The minimum direct gap, surface energy and mean nearest-neighbour distance shown below were computed for 7 films that contain oxygen using r2SCAN in the unnamed code.

```
crystal          crystal structure    film  minimum direct gap (eV)  surface energy (J/m²)  mean nearest-neighbour distance (Å)
Al2O3(001)                    C2/m  22.0 Å                      3.7                  1.731                               1.7715
SiO2(110)                   rutile  12.0 Å                      4.9                  1.373                               1.7228
HfO2(100)                 P4_2/nmc  10.8 Å                      4.4                  1.269                               2.0257
NbGaO4(010)                   P2/c  11.1 Å                      3.2                  1.231                               1.8873
Sr2Ca2Bi2O(100)               Imm2   9.6 Å                      0.5                  0.738                               2.7175
CdSO4(100)                  Pmn2_1   6.5 Å                      4.0                  0.473                               1.6011
TeO2(100)               P2_12_12_1   4.3 Å                      4.0                  0.180                               1.8886
```

Of all entries, Al2O3(001) shows the highest surface energy and TeO2(100) the lowest. There is no evident connection here between the minimum direct gap and the surface energy.